The minimum direct gap, ionisation energy, energy above the bulk and electron affinity given here for 11 single layers were obtained by calculation, with rev-vdW-DF2 as the method and Quantum ESPRESSO 7.5 as the code.

```
crystal,minimum direct gap (eV),ionisation energy (eV),energy above the bulk (J/m²),electron affinity (eV)
PdS2,1.654,5.8,0.415,4.50
Bi2Te3,1.250,5.6,0.346,4.58
Bi2Se3,1.289,6.2,0.313,5.25
NiO2,1.546,8.4,0.310,7.04
Ge2Bi2Se5,0.857,5.7,0.306,5.01
PdPt3S8,1.397,6.5,0.306,5.28
Bi2S3,1.488,6.6,0.292,5.50
Sn3Se2S4,0.903,6.4,0.277,5.46
AlPN2,2.306,6.1,0.275,4.42
GaSe,1.985,6.0,0.245,4.16
La2GeBr2,0.453,4.9,0.187,4.47
```

Among all entries, NiO2 shows the highest ionisation energy and La2GeBr2 the lowest ionisation energy, with values of 8.4 eV and 4.9 eV respectively. Across the table, crystals with a higher ionisation energy mostly have a larger electron affinity as well, although the link is not strict. One exception is AlPN2 compared with Bi2Te3. Although the ionisation energy of AlPN2 is higher, at 6.1 eV against 5.6 eV, its electron affinity of 4.42 eV is smaller than the 4.58 eV of Bi2Te3.